**Computed density of states near the Fermi level and formation energy across crystals that contain indium**

None of the values below were measured. The density of states near the Fermi level and formation energy of these 16 crystals that contain indium were calculated with r2SCAN in VASP.

| crystal | DOS within 0.2 eV of the Fermi level (states/eV per atom) | formation energy (eV/atom) |
|---|---|---|
| InBSb2 (P-4m2) | 0.07 | 0.3122 |
| GaInP2 (P4/mmm) | 0.31 | 0.2677 |
| InNiAg2Au (R3m) | 0.40 | 0.1037 |
| In2BSb2As (I-4m2) | 0.06 | 0.0942 |
| In3CuAg2Sn2 (Pm) | 0.40 | 0.0781 |
| In2Tl (P6/mmm) | 0.48 | 0.0155 |
| InCuAg2 (Pmn2_1) | 0.31 | 0.0132 |
| Al2In2Sb3As (Imm2) | 0.44 | -0.0181 |
| GaInAs2 (R-3m) | 0.53 | -0.0896 |
| In2Au2SnSb (R3m) | 0.31 | -0.1411 |
| GaIn2Sb3 (P3m1) | 0.02 | -0.2201 |
| Li3In2 (R-3m) | 0.20 | -0.3930 |
| GaInSe2 (R-3m) | 0.20 | -0.4729 |
| In2CoF4 (I4/mmm) | 0.69 | -1.8751 |
| VInAgF6 (F-43m) | 0.90 | -2.3938 |
| Hf2AlInO6 (P4/mmm) | 0.05 | -2.4643 |

In this table, density of states near the Fermi level and formation energy show no clear relation to each other.

Whether all of these crystals can be made is a question such calculations do not answer, and a few exist only on paper.